## Crystals that contain oxygen: minimum direct gaps

The rows hold 19 crystals that contain oxygen. Their minimum direct gaps are calculated values, obtained with GLLB-SC in GPAW. All crystal structures had been relaxed with rev-vdW-DF2 before these calculations. Mean atomic masses follow from the formulas. They are not results of the calculations.

| crystal | mean atomic mass (u) | minimum direct gap (eV) |
|---|---|---|
| PbO (Pmn2_1) | 111.60 | 3.417 |
| SnPb3O4 (I4mm) | 100.54 | 2.988 |
| SnPbO2 (P2_1/m) | 89.48 | 2.621 |
| MgPb3O4 (I4mm) | 88.74 | 4.226 |
| SnO (Pbcm) | 67.35 | 3.128 |
| SnO (Pmn2_1) | 67.35 | 3.138 |
| Tl3As5O9 (P31m) | 66.57 | 4.911 |
| CdSnO2 (P4mm) | 65.78 | 1.910 |
| GeSn3O4 (Cm) | 61.59 | 2.918 |
| MoBr2O2 (Cc) | 57.55 | 1.996 |
| ZnSnO2 (Aem2) | 54.02 | 3.218 |
| WMoO6 (Pm) | 46.97 | 3.703 |
| PdSeO3 (P2_1/m) | 46.68 | 2.495 |
| MgSnO2 (Aem2) | 43.75 | 2.914 |
| ZnGeO2 (C2/m) | 42.50 | 2.499 |
| MoO3 (P2_1/m) | 35.99 | 4.128 |
| MgGeO2 (C2/m) | 32.23 | 4.371 |
| MgGeO2 (Pnma) | 32.23 | 2.420 |
| Sn2S3O12 (R-3) | 30.92 | 4.438 |

In this table the mean atomic mass neither rises nor falls with the minimum direct gap in any clear way. The minimum direct gap ranges from 1.910 eV for CdSnO2 to 4.911 eV for Tl3As5O9.